## Crystals that contain scandium: band gap and density

The table below lists the band gap and density of 9 crystals that contain scandium, all calculated with PBE in the unnamed code. PBE generally gives band gaps below the measured ones.

| crystal | structure | band gap (eV) | density (g/cm³) |
|---|---|---|---|
| Y2Sc3In3N8 | Pmm2 | 1.05 | 6.2 |
| ScAlSi | P-6m2 | 0.00 | 3.1 |
| YScAl2O6 | R32 | 4.04 | 4.7 |
| Sc8Te | P-62m | 0.00 | 3.7 |
| YScO3 | cubic perovskite | 2.39 | 4.7 |
| ScHfN2 | P4/mmm | 0.00 | 9.0 |
| ScHfTiCuO6 | R3 | 1.28 | 6.1 |
| Sc2Nb2AgAu | P-1 | 0.00 | 8.2 |
| ScNbO4 | P2/c | 3.51 | 4.7 |

There is no obvious link between density and band gap among these crystals. At the top end of the density range sits ScHfN2 with 9.0 g/cm³, and at the bottom end sits ScAlSi with 3.1 g/cm³.